# Table of defect formation energy and maximum shift of a host atom for point defects in crystals that contain tin

Here are 8 point defects in crystals that contain tin with their defect formation energy and maximum shift of a host atom, calculated with LDA using CP2K.

```json
[
  {"crystal": "Sn4SeS7", "crystal structure": "Cm", "defect": "Se-on-Sn antisite (site 3 of 4), cell of 24 atoms", "defect formation energy (eV)": 1.821, "max. shift of a host atom (Å)": 0.02},
  {"crystal": "Sn3N4", "crystal structure": "P31c", "defect": "N vacancy (site 2 of 4), cell of 27 atoms", "defect formation energy (eV)": 2.036, "max. shift of a host atom (Å)": 0.10},
  {"crystal": "GeSnO4", "crystal structure": "Cmmm", "defect": "Ge-on-Sn antisite, cell of 24 atoms", "defect formation energy (eV)": -0.226, "max. shift of a host atom (Å)": 0.13},
  {"crystal": "GeSnSe4", "crystal structure": "P-3m1", "defect": "Ge-on-Sn antisite, cell of 36 atoms", "defect formation energy (eV)": 0.545, "max. shift of a host atom (Å)": 0.13},
  {"crystal": "MgSn3O4", "crystal structure": "I4mm", "defect": "Mg-on-Sn antisite (site 2 of 2), cell of 32 atoms", "defect formation energy (eV)": -1.672, "max. shift of a host atom (Å)": 0.13},
  {"crystal": "Sn2SeS3", "crystal structure": "P3m1", "defect": "Sn interstitial, cell of 25 atoms", "defect formation energy (eV)": 0.643, "max. shift of a host atom (Å)": 0.34},
  {"crystal": "SnSiO4", "crystal structure": "I4_1/amd", "defect": "Si-on-Sn antisite, cell of 36 atoms", "defect formation energy (eV)": -0.470, "max. shift of a host atom (Å)": 0.35},
  {"crystal": "Si3Sn", "crystal structure": "P-4m2", "defect": "Sn interstitial, cell of 33 atoms", "defect formation energy (eV)": 3.118, "max. shift of a host atom (Å)": 2.55}
]
```

In terms of maximum shift of a host atom, the range runs from 0.02 Å for the Se-on-Sn antisite in Sn4SeS7 up to 2.55 Å for the Sn interstitial in Si3Sn. The defect formation energy and the maximum shift of a host atom don't seem to be related in any clear way here. For the defects, I assumed neutral charge, with energies given for exchange of atoms with the pure elements.